Below are 11 films with (010) faces that contain nitrogen with their electron affinity, band gap and ionisation energy, each calculated in GPAW using HSE06@PBE. The crystal structures come from an earlier relaxation with PBEsol.

```
crystal,crystal structure,film,electron affinity (eV),band gap (eV),ionisation energy (eV)
Al4Ga3In2N9(010),–,"14 Å, In at the surface",4.06,1.273,5.330
TaNO(010),P2_1/c,10.1 Å,2.24,1.690,3.933
Mg2Be4P3N(010),Cm,7.0 Å,3.11,2.124,5.238
Y2AlGaN4(010),Cm,5.2 Å,2.25,2.183,4.434
AlGaInN3(010),Cm,6.5 Å,3.99,2.331,6.325
SrSiN2(010),P2_1/c,3.6 Å,1.47,2.568,4.041
Al3InN4(010),Cm,6.4 Å,3.49,2.950,6.436
Ga3AlN4(010),Cm,7.9 Å,3.44,3.222,6.659
AlBN2(010),Cm,6.7 Å,2.38,3.376,5.757
B4PN3(010),Cm,5.4 Å,2.58,3.830,6.412
RbC2N3(010),Pbcm,9.8 Å,1.39,5.571,6.960
```

At the top in ionisation energy stands RbC2N3(010) with 6.960 eV, at the bottom TaNO(010) with 3.933 eV. A higher ionisation energy mostly goes with a larger band gap. Exceptions exist, among them Al4Ga3In2N9(010) and SrSiN2(010). The ionisation energy of Al4Ga3In2N9(010) is higher (5.330 eV versus 4.041 eV), while its band gap is smaller (1.273 eV versus 2.568 eV).